Calculated outward shift of the neighbours and maximum gap near the Fermi level of point defects in crystals that contain germanium

The table lists the outward shift of the neighbours and maximum gap near the Fermi level of 7 point defects in crystals that contain germanium, all calculated with PBE in VASP 6.6.1.

\begin{tabular}{lrrrr}
\hline
crystal & crystal structure & defect & mean outward shift of neighbours (Å) & max. gap near the Fermi level (eV) \\
\hline
GeSnO4 & I-4m2 & Ge vacancy, cell of 29 atoms & 0.14 & 0.919 \\
SiGeSnN4 & Cm & Ge vacancy (6-fold site), cell of 27 atoms & 0.10 & 0.710 \\
Si3Ge3N8 & Pm & Ge vacancy (site 2 of 3), cell of 27 atoms & 0.02 & 2.393 \\
HfGeSn2O8 & Imm2 & Hf-on-Sn antisite (site 1 of 2), cell of 36 atoms & -0.01 & 1.692 \\
GeSb2Te2Se2 & – & Se vacancy (6-fold site), sheet, cell of 27 atoms & -0.02 & 0.259 \\
ZnGeN2 & R3m & N vacancy (next to 3 Ge and 1 Zn), cell of 27 atoms & -0.02 & 0.480 \\
Zr2SiGeO8 & Cmm2 & O vacancy (site 4 of 4), cell of 23 atoms & -0.09 & 2.525 \\
\hline
\end{tabular}

Across this set, the outward shift of the neighbours does not follow the maximum gap near the Fermi level in any clear way. Among these crystals, the O vacancy in Zr2SiGeO8 has the largest maximum gap near the Fermi level, at 2.525 eV, while the Se vacancy in GeSb2Te2Se2 has the smallest, at 0.259 eV.